# Calculated density of states near the Fermi level, mean nearest-neighbour distance and density of crystals of space group F-43m

The density of states near the Fermi level, mean nearest-neighbour distance and density of 8 crystals of space group F-43m were obtained from HSE12 calculations performed with the unnamed plane-wave code and are collected in the table. The mean atomic mass is not a result of the calculations but follows directly from the chemical formula.

\begin{tabular}{lrrrr}
\hline
crystal & mean atomic mass (u) & DOS within 0.2 eV of the Fermi level (states/eV per atom) & mean nearest-neighbour distance (Å) & density (g/cm³) \\
\hline
TiCu4Ru & 67.19 & 0.6 & 2.51 & 8.8 \\
TiCu4Ag & 68.32 & 0.4 & 2.57 & 8.4 \\
TiCu4Ir & 82.38 & 0.6 & 2.51 & 10.9 \\
TiCu4Pt & 82.86 & 0.2 & 2.52 & 10.8 \\
Fe2PtSi & 83.71 & 0.1 & 2.56 & 10.8 \\
GaFe2Pt & 94.12 & 0.5 & 2.60 & 11.5 \\
Fe2PtSn & 106.37 & 0.3 & 2.70 & 11.6 \\
Fe2PtPb & 128.49 & 0.3 & 2.76 & 13.2 \\
\hline
\end{tabular}

A higher mean atomic mass is, in most cases, accompanied by a larger mean nearest-neighbour distance. A departure from this tendency is seen for TiCu4Pt and TiCu4Ag. Although the mean atomic mass of TiCu4Pt (82.86 u) is higher than that of TiCu4Ag (68.32 u), its mean nearest-neighbour distance is smaller, at 2.52 Å against 2.57 Å.